For 11 crystals of space group P4/nmm, the minimum direct gaps were calculated with WC using FLEUR, and the results are collected in the following table. Structural relaxation had already been done with PBE, and the calculations use those structures. The mean atomic mass follows from the chemical formula alone and is not a result of the calculations.

| crystal | mean atomic mass (u) | minimum direct gap (eV) |
|---|---|---|
| SrClF | 47.36 | 5.8 |
| CaClF | 31.51 | 5.6 |
| BaClF | 63.93 | 5.3 |
| SrBrF | 62.17 | 4.8 |
| SrIF | 77.84 | 4.2 |
| LaClO | 63.45 | 4.0 |
| PbClF | 87.22 | 3.3 |
| SrIBr | 98.14 | 3.2 |
| SnBrCl | 78.02 | 2.6 |
| PbIBr | 138.00 | 1.8 |
| LaCuSeO | 74.36 | 1.4 |

Among these crystals, the largest minimum direct gap belongs to SrClF (5.8 eV) and the smallest minimum direct gap to LaCuSeO (1.4 eV). A tendency can be seen for the minimum direct gap to be smaller in crystals whose mean atomic mass is higher. For PbClF and LaCuSeO the tendency does not hold. With 87.22 u, the mean atomic mass of PbClF is higher than the 74.36 u of LaCuSeO, yet its minimum direct gap, 3.3 eV, is larger than 1.4 eV. Replacing one element by the next one down its group, as in SrClF 5.8 eV, SrBrF 4.8 eV, SrIF 4.2 eV, lowers the minimum direct gap at each step. Taken on their own, the 6 crystals that contain fluorine give a mean minimum direct gap of 4.8 eV, against 2.6 eV for the rest.